For 12 films with (100) faces that contain oxygen we calculated mean nearest-neighbour distance and electron affinity with PBE, using VASP, and collected the results in the table.

| crystal | crystal structure | film | mean nearest-neighbour distance (Å) | electron affinity (eV) |
|---|---|---|---|---|
| SnO2(100) | Pbcn | 9.6 Å | 2.039 | 6.872 |
| AlNO4(100) | I-4 | 6.9 Å | 1.411 | 4.622 |
| ScInO3(100) | C2/m | 5.8 Å | 2.069 | 4.229 |
| CsLiTeO4(100) | I-4 | 9.1 Å | 2.020 | 4.122 |
| NaLaTi2O6(100) | I-42m | 10.9 Å | 1.988 | 3.819 |
| NaTaO3(100) | Cmcm | 14.4 Å | 1.980 | 3.504 |
| MgSiO3(100) | C2/m | 15.6 Å | 1.786 | 3.395 |
| YTaO4(100) | I-4m2 | 4.0 Å | 1.969 | 2.633 |
| KLaPdO3(100) | C2/m | 19.6 Å | 2.229 | 2.598 |
| SrTiO3(100) | I4/mcm | 5.6 Å | 1.977 | 2.402 |
| YClO(100) | P4/nmm | 7.8 Å | 2.409 | 1.769 |
| Na4ZrCO6(100) | C2 | 4.7 Å | 1.831 | 1.707 |

SnO2(100) tops the table in electron affinity with 6.872 eV, while Na4ZrCO6(100) comes last with 1.707 eV. In this table, the electron affinity and the mean nearest-neighbour distance are not related in any clear way.